**Computed formation energy, volume per atom and density in crystals that contain oxygen**

For this exercise I calculated the formation energy, volume per atom and density of 18 crystals that contain oxygen with PBEsol, running GPAW 26.7.0, and collected the results in the table below. Unlike the other columns, the mean atomic mass needs no calculation beyond the formula.

| crystal | formation energy (eV/atom) | volume per atom (Å³) | mean atomic mass (u) | density (g/cm³) |
|---|---|---|---|---|
| SrZrO3 (I4/mcm) | −3.3827 | 13.667 | 45 | 5.51 |
| SrCaZr2O6 (P4/mmm) | −3.2751 | 13.860 | 41 | 4.87 |
| MgZrTiO5 (Amm2) | −3.1638 | 12.342 | 30 | 4.09 |
| TiTaO4 (Cmmm) | −2.9057 | 11.128 | 49 | 7.28 |
| MgSiO3 (R32) | −2.6892 | 8.790 | 20 | 3.79 |
| Ba2TaRuO6 (P4/mmm) | −2.5051 | 13.180 | 65 | 8.22 |
| WSiO4 (I-4m2) | −2.0062 | 10.741 | 46 | 7.11 |
| BaBiO3 (C2/m) | −1.8900 | 16.417 | 79 | 7.98 |
| BaBiO3 (R-3) | −1.8883 | 16.424 | 79 | 7.97 |
| TiCu2WO6 (R-3) | −1.8221 | 10.359 | 45 | 7.29 |
| AlFeBi2O6 (R3) | −1.6660 | 11.807 | 60 | 8.39 |
| MgCd3O4 (P-43m) | −1.4021 | 14.929 | 53 | 5.92 |
| CdFeC2O6 (R-3) | −1.3030 | 10.387 | 29 | 4.61 |
| CuSbS2O8 (Pm) | −1.1952 | 12.947 | 31 | 4.03 |
| SiGeN2O (Cc) | −1.1368 | 12.984 | 29 | 3.70 |
| Cs2NiO2 (I4/mmm) | −1.1182 | 25.384 | 71 | 4.66 |
| CuSbTe2O8 (Pm) | −0.8077 | 16.186 | 47 | 4.86 |
| TiSiSb2O (Cm) | −0.7190 | 20.844 | 67 | 5.35 |

The largest volume per atom in the table belongs to Cs2NiO2 (25.384 Å³), the smallest to MgSiO3 (8.790 Å³). I see a tendency for volume per atom and mean atomic mass to go up together, with some exceptions. Compare SrCaZr2O6 with AlFeBi2O6: with volume per atom values of 13.860 Å³ and 11.807 Å³, the volume per atom of SrCaZr2O6 is larger. Its mean atomic mass, however, is lower, at 41 u against 60 u. The same happens with SiGeN2O and WSiO4. Although the volume per atom of SiGeN2O is larger than that of WSiO4 (12.984 Å³ and 10.741 Å³), the mean atomic mass of SiGeN2O is lower: 29 u compared with 46 u.